## Calculated band gaps for crystals of space group P3m1 that contain phosphorus

For this report, 9 crystals of space group P3m1 that contain phosphorus were studied. Their band gaps, as calculated with PBEsol+D3 in GPAW 26.7.0, are shown in the table. For the relaxation of the crystal structures, PBEsol was used, a different method from the one behind these values. The column with the mean atomic mass follows from the formula alone and is not a calculated result.

| crystal | band gap (eV) | mean atomic mass (u) |
|---|---|---|
| Ga3SbAsP | 0.00 | 73 |
| Al2PN | 0.00 | 25 |
| AlGaPN | 0.00 | 35 |
| BiAsPI | 0.00 | 110 |
| Al2Ga6As7P | 0.67 | 64 |
| Ga2AsP | 0.78 | 61 |
| Ga2InP3 | 0.98 | 58 |
| Ga3AsP2 | 1.24 | 58 |
| Al2InAsP2 | 1.26 | 51 |

Knowing the mean atomic mass of a crystal here does not say much about its band gap. In general, PBEsol+D3 gives band gaps smaller than those that are measured.